# Crystals that contain platinum: calculated Young's modulus and volume per atom

For 7 crystals that contain platinum, the Young's modulus and volume per atom were determined by calculation. The method was LDA and the code was SIESTA.

| crystal | structure | Young's modulus (GPa) | volume per atom (Å³) |
|---|---|---|---|
| PtPb2 | P-3m1 | 42 | 25.0 |
| HfPtS4 | P2/m | 75 | 18.9 |
| Li2AlPt | F-43m | 114 | 13.1 |
| PtSeS | P2_1/m | 114 | 18.3 |
| HfPtSi | half-Heusler | 195 | 18.0 |
| NbNiPt | Imm2 | 247 | 13.9 |
| AlPtMo6 | Pm-3 | 331 | 14.9 |

The volume per atom and the Young's modulus broadly move in opposite directions: where the former is larger, the latter is usually lower. One exception is AlPtMo6 relative to Li2AlPt. The volume per atom is 14.9 Å³ for AlPtMo6 and 13.1 Å³ for Li2AlPt, but the Young's modulus of AlPtMo6, 331 GPa, is higher than the 114 GPa of Li2AlPt. The largest volume per atom in the table belongs to PtPb2 (25.0 Å³), and the smallest to Li2AlPt (13.1 Å³).